The table lists 7 crystals of space group R3 that contain oxygen together with their band gaps, calculated with r2SCAN in VASP 6.6.1. All calculations use structures relaxed beforehand with PBEsol. Mean atomic masses are included for reference. They are fixed by the formula and are not calculated quantities.

```
crystal    mean atomic mass (u)  band gap (eV)
CsLiBi2O6                  65.4            0.0
RbLiBi2O6                  60.6            0.2
KLiBi2O6                   56.0            0.5
NaLiBi2O6                  54.4            0.9
NaLiTa2O6                  48.8            3.8
LiV2HO6                    20.6            2.5
Li7SbO6                    19.0            4.4
```

The largest band gap in the table belongs to Li7SbO6, with 4.4 eV, and the smallest to CsLiBi2O6, with 0.0 eV. The band gap and the mean atomic mass tend to move in opposite directions across the table.

A counterexample is provided by NaLiTa2O6 and LiV2HO6. The band gap is 3.8 eV for NaLiTa2O6 and 2.5 eV for LiV2HO6, so that of NaLiTa2O6 is larger. The mean atomic mass is 48.8 u for NaLiTa2O6 and 20.6 u for LiV2HO6, so that of NaLiTa2O6 is higher. Descending the group in the series NaLiBi2O6 0.9 eV, KLiBi2O6 0.5 eV, RbLiBi2O6 0.2 eV, CsLiBi2O6 0.0 eV, the band gap drops from each member to the next.

Not all of these crystals are necessarily accessible in practice. Calculations of this kind do not settle the question, and some of the crystals exist only on paper.